The net spin moment per atom and formation energy of 16 crystals that contain germanium were obtained from PBE+U calculations run in VASP 6.6.1, and the results are tabulated here. The mean atomic mass was taken from the formula and was not calculated.

```
crystal      structure  mean atomic mass (u)  net moment per atom (μB)  formation energy (eV/atom)
Rb2Mn3GeF12       R-3m                 35.35                      0.28                      -2.966
Ca3CoGe2O8        C2/c                 32.32                      0.00                      -2.600
Ca2CoGe2O7     P-42_1m                 33.03                      0.00                      -2.485
Mg2CrGeO5       P4/nmm                 28.14                      0.44                      -2.399
BaMn2Ge2O8         P-1                 40.04                      0.61                      -2.256
K2Mn3Ge5O14        P-1                 34.59                      0.21                      -2.112
Li2MnGeO5       P4/nmm                 24.60                      0.00                      -2.085
Cs4MnGe2O7         P-1                 60.27                      0.36                      -2.020
LiNiGeO4          Cmcm                 28.89                      0.32                      -1.739
VCo4GeO8            P1                 34.81                      0.93                      -1.721
Gd2Pd9Ge3         C2/c                106.44                      1.03                      -0.718
Gd3Hg4Ge        I4/mcm                168.34                      2.80                      -0.481
EuRh9Ge4        I4/mcm                 97.76                      0.50                      -0.409
GdIr4Ge12         Im-3                105.75                      0.41                      -0.204
EuFe4Co2Ge6       Cmcm                 71.46                      0.07                      -0.195
GdIr9Ge2      I4_1/amd                169.37                      0.59                      -0.140
```

No crystal in the table had a formation energy above that of GdIr9Ge2, which was -0.140 eV/atom, or below that of Rb2Mn3GeF12, which was -2.966 eV/atom. In most cases, a higher formation energy went with a higher mean atomic mass. The tendency did not hold for Li2MnGeO5 and Rb2Mn3GeF12. Li2MnGeO5 had a formation energy of -2.085 eV/atom and a mean atomic mass of 24.60 u, while Rb2Mn3GeF12 had -2.966 eV/atom and 35.35 u, so the higher formation energy came with the lower mean atomic mass. The 4 crystals that contain gadolinium had a mean formation energy of -0.386 eV/atom, the others one of -1.916 eV/atom.